This table gives calculated maximum shift of a host atom, outward shift of the neighbours and defect formation energy for 9 point defects in crystals that contain aluminium. All values come from PBEsol calculations that we run in Quantum ESPRESSO.

| crystal | crystal structure | defect | max. shift of a host atom (Å) | mean outward shift of neighbours (Å) | defect formation energy (eV) |
|---|---|---|---|---|---|
| YAlO3 | Imma | Y vacancy, cell of 39 atoms | 0.171 | 0.160 | 12.86 |
| AlGa2InO6 | R3 | In-on-Al antisite, cell of 40 atoms | 0.228 | 0.168 | 4.22 |
| Al2S3 | R-3c | S-on-Al antisite, cell of 30 atoms | 0.299 | 0.090 | 2.22 |
| Al2CS | Cm | Al vacancy (4-fold site), −1.6% biaxial strain in the (11-20) plane, cell of 31 atoms | 0.250 | 0.250 | 3.89 |
| AlBN2 | P3m1 | B-on-N antisite (next to 1 Al and 3 B), cell of 36 atoms | 0.141 | 0.063 | 4.96 |
| VAlFe2 | Heusler | V-on-Fe antisite, cell of 32 atoms | 0.052 | 0.041 | 1.37 |
| NbAlRu2 | Heusler | Nb-on-Ru antisite, cell of 32 atoms | 0.054 | 0.040 | 2.25 |
| Al4Co3Ir | P4/mmm | Co-on-Ir antisite, cell of 32 atoms | 0.052 | -0.052 | 0.70 |
| AlP | wurtzite | Al vacancy, cell of 35 atoms | 0.102 | -0.090 | 5.03 |

Crystals with a larger maximum shift of a host atom tend to have a larger outward shift of the neighbours as well. The trend breaks for the Al vacancy in AlP and the V-on-Fe antisite in VAlFe2. Although the maximum shift of a host atom of the Al vacancy in AlP is larger (0.102 Å, compared with 0.052 Å for the V-on-Fe antisite in VAlFe2), the outward shift of the neighbours of the Al vacancy in AlP is smaller (-0.090 Å, compared with 0.041 Å). All defects here are neutral. Their energies refer to atoms exchanged with the pure elements.